The mean nearest-neighbour distance and Young's modulus of crystals of three elements from calculation

For each of 11 crystals of three elements, we calculated the mean nearest-neighbour distance and Young's modulus with PBE, using CP2K, and the results are collected in the table below.

<table>
<tr><th>crystal</th><th>mean nearest-neighbour distance (Å)</th><th>Young's modulus (GPa)</th></tr>
<tr><td>Cd4TeS3 (P-43m)</td><td>2.629</td><td>43</td></tr>
<tr><td>Hf2PC (P-3m1)</td><td>2.403</td><td>221</td></tr>
<tr><td>Ca3GeAs (Pm-3m)</td><td>2.993</td><td>48</td></tr>
<tr><td>GaBO3 (R-3c)</td><td>1.518</td><td>249</td></tr>
<tr><td>SiSn2Pb (P3m1)</td><td>2.714</td><td>52</td></tr>
<tr><td>LiSrH3 (cubic perovskite)</td><td>2.071</td><td>103</td></tr>
<tr><td>ZrTaGe2 (R-3m)</td><td>2.662</td><td>153</td></tr>
<tr><td>ZrSeO (P4/nmm)</td><td>2.449</td><td>195</td></tr>
<tr><td>LaPtBi (half-Heusler)</td><td>3.030</td><td>89</td></tr>
<tr><td>LaRu4As12 (Im-3)</td><td>2.522</td><td>182</td></tr>
<tr><td>Cs4SnS4 (P-43m)</td><td>2.952</td><td>12</td></tr>
</table>

- At one end of the range is GaBO3, whose Young's modulus is highest in the table at 249 GPa, and at the other end is Cs4SnS4, whose Young's modulus is lowest, at 12 GPa.
- The mean nearest-neighbour distance runs against the Young's modulus here. In most pairs of crystals, the one with the higher Young's modulus has the smaller mean nearest-neighbour distance.
- Not every pair follows this pattern. Compare LaPtBi and Cd4TeS3: LaPtBi has the higher Young's modulus, 89 GPa to 43 GPa, and still its mean nearest-neighbour distance, 3.030 Å, is larger than the 2.629 Å of Cd4TeS3.
- Another exception is found with ZrSeO and LiSrH3. ZrSeO has the higher Young's modulus of the two (195 GPa against 103 GPa), yet its mean nearest-neighbour distance is larger than that of LiSrH3 (2.449 Å against 2.071 Å).